# Table of elastic constant C13, density and elastic constant C33 for crystals of space group I4_1/amd

This entry records elastic constant C13, density and elastic constant C33 of 7 crystals of space group I4_1/amd. The values were calculated with PET-MAD-S 1.6, using UPET. The mean atomic mass came from the formula, not from the calculations.

| crystal | C13 (GPa) | density (g/cm³) | C33 (GPa) | mean atomic mass (u) |
|---|---|---|---|---|
| La2BiTe | 15 | 7.2 | 116.62 | 153.6 |
| NbCu | 95 | 8.6 | 237.61 | 78.2 |
| HfO2 | 137 | 8.3 | 217.00 | 70.2 |
| ScInN2 | 135 | 6.5 | 306.66 | 46.9 |
| ZrO2 | 136 | 4.7 | 212.47 | 41.1 |
| BaLi4P2 | 12 | 2.1 | 71.94 | 32.4 |
| SiO2 | 144 | 3.9 | 375.94 | 20.0 |

The highest elastic constant C13 was found for SiO2, at 144 GPa. The lowest elastic constant C13 was that of BaLi4P2, at 12 GPa. On the whole, a higher elastic constant C33 went with a higher elastic constant C13 in this table. The comparison of NbCu with ZrO2 ran the other way. With 237.61 GPa against 212.47 GPa, NbCu had the higher elastic constant C33, yet its elastic constant C13 of 95 GPa was lower than the 136 GPa of ZrO2. The tendency also failed for ScInN2 compared with HfO2: the elastic constant C33 was 306.66 GPa for ScInN2 and 217.00 GPa for HfO2, so ScInN2 had the higher elastic constant C33, but the elastic constant C13 of ScInN2 (135 GPa) was lower than that of HfO2 (137 GPa).